Calculations with PBE+D3(BJ) in Quantum ESPRESSO 7.5 gave the maximum gap near the Fermi level and maximum atomic spin moment of 7 point defects in crystals that contain chlorine, which are listed here.

\begin{tabular}{lrrrr}
\hline
crystal & crystal structure & defect & max. gap near the Fermi level (eV) & max. spin moment of an atom (μB) \\
\hline
MgCl2 & R-3m & Mg vacancy, +2\% biaxial strain in the (0001) plane, cell of 35 atoms & 5.23 & 0.24 \\
AlCl3 & C2/m & 12.5\% Zn, −1.5\% biaxial strain in the (001) plane & 4.90 & 0.08 \\
AlClO & Pmmn & N-doped, cell of 24 atoms & 4.64 & 0.50 \\
Ca2H2BrCl & P4mm & Se-doped, cell of 24 atoms & 2.61 & 0.43 \\
CdCl2 & R-3m & 8.33\% Sb & 2.28 & 0.34 \\
Pb2I3Cl & P3m1 & H interstitial, cell of 37 atoms & 1.77 & 0.15 \\
BiSCl & Pnma & Sb-doped, cell of 24 atoms & 0.92 & 0.21 \\
\hline
\end{tabular}

Within this set, the maximum atomic spin moment does not follow the maximum gap near the Fermi level in any clear way. The maximum gap near the Fermi level ranges from 0.92 eV for Sb-doped BiSCl to 5.23 eV for the Mg vacancy in MgCl2.